In this table you will find 6 crystals of space group P-4m2. I computed their effective hole mass and band gap with PBEsol, running FLEUR. I should add that the structures themselves were relaxed earlier with PBE, not with the method used for these values. Unlike the other values, the mean atomic mass follows from the chemical formula and not from the calculations.

| crystal | hole mass (mₑ) | band gap (eV) | mean atomic mass (u) |
|---|---|---|---|
| LaTaO4 | 6.2 | 2.036 | 64.0 |
| YTaO4 | 1.4 | 2.368 | 55.6 |
| ScNbO4 | 1.4 | 1.862 | 33.6 |
| MgZnSe2 | 0.3 | 1.608 | 61.9 |
| Al2SbAs | 0.2 | 0.599 | 62.7 |
| Cd2TeS | 0.1 | 0.339 | 96.1 |

At one end of the range in band gap stands YTaO4 with 2.368 eV, at the other Cd2TeS with 0.339 eV. If I compare two crystals from the table, the one with the larger effective hole mass more often than not has the larger band gap. I would point to LaTaO4 and YTaO4 as a case that goes against this. Although LaTaO4 has the larger effective hole mass (6.2 mₑ, compared with 1.4 mₑ), its band gap (2.036 eV) is smaller than that of YTaO4 (2.368 eV). The 3 crystals that contain oxygen have a mean band gap of 2.089 eV, the others one of 0.849 eV.